### Exercise on point defects in crystals that contain carbon: change in volume per atom and distance to the site's neighbours

We start from 8 point defects in crystals that contain carbon. For each of them the table gives the change in volume per atom and distance to the site's neighbours, calculated at the GFN1-xTB level with tblite 0.8.0.

```
crystal,crystal structure,defect,change in volume (%),mean distance to neighbours (Å)
V2CN,P4/mmm,25% B,0.45,2.080
Ti4C3N,Pm-3m,"Bi-doped, cell of 32 atoms",1.71,2.229
Si4SnC5,R3m,"P-doped, cell of 40 atoms",2.55,2.231
Ti3CN2,P-3m1,"Cl-doped, cell of 24 atoms",5.41,2.331
Ti5CN4,R-3m,6.67% Zr,-0.07,2.144
Ti2CN,I4_1/amd,"P-doped, cell of 32 atoms",3.95,2.325
TiC,rock salt,"Zr-doped, cell of 32 atoms",0.92,2.241
Si6GeC5,Cm,5.56% Ga,0.16,2.056
```

No crystal in the table exceeds Cl-doped Ti3CN2 in distance to the site's neighbours (2.331 Å), and none falls below Si6GeC5 with 5.56% Ga (2.056 Å). Compare the distance to the site's neighbours with the change in volume per atom: where one is larger, the other is usually larger too. The tendency does not hold for Ti5CN4 with 6.67% Zr and V2CN with 25% B. The distance to the site's neighbours of Ti5CN4 with 6.67% Zr is larger, 2.144 Å against 2.080 Å, but its change in volume per atom, -0.07 %, is smaller than that of V2CN with 25% B, 0.45 %. Split the table into the 5 crystals that contain titanium and the rest. The mean distance to the site's neighbours is 2.254 Å in the first group and 2.122 Å in the second.